Table of density, volume per atom and formation energy for crystals that contain rhodium

The table lists the density, volume per atom and formation energy of 13 crystals that contain rhodium, as calculated with PBEsol in SIESTA 5.4.2.

\begin{tabular}{lrrr}
\hline
crystal & density (g/cm³) & volume per atom (Å³) & formation energy (eV/atom) \\
\hline
Rb2LiRhCl6 (P-3m1) & 3.3 & 24.7 & -1.679 \\
Ni2RhTe4 (C2/m) & 8.3 & 20.8 & -0.172 \\
YGaRh3 (cubic perovskite) & 8.4 & 18.5 & -0.073 \\
Mg4AuRh3 (Im-3m) & 8.2 & 15.3 & -0.480 \\
LiRh2Sn (Heusler) & 9.4 & 14.6 & -0.509 \\
AgRh3 (Cu3Au type) & 12.1 & 14.3 & 0.305 \\
TiAlRhRu (P4mm) & 8.4 & 13.8 & -0.923 \\
ScRh3B (Pm-3m) & 8.9 & 13.6 & -0.765 \\
Cu2AgRh (P2/m) & 10.5 & 13.4 & 0.187 \\
Cu4AgRh (Cm) & 10.1 & 12.7 & 0.132 \\
TaCo2Rh (P4/mmm) & 13.3 & 12.5 & -0.364 \\
NiCuRh2 (Cm) & 11.0 & 12.3 & 0.098 \\
NaLi2Rh3O6 (C2/m) & 6.2 & 9.9 & -1.338 \\
\hline
\end{tabular}

Among the crystals listed, TaCo2Rh has the highest density, at 13.3 g/cm³, and Rb2LiRhCl6 the lowest, at 3.3 g/cm³. As a rule, crystals whose formation energy is higher also have a higher density. An exception is formed by Cu4AgRh and TaCo2Rh: Cu4AgRh has the higher formation energy (0.132 eV/atom against -0.364 eV/atom), yet its density is lower (10.1 g/cm³ against 13.3 g/cm³). A mean density of 6.3 g/cm³ is found for the 3 crystals that contain lithium. The others average 9.9 g/cm³.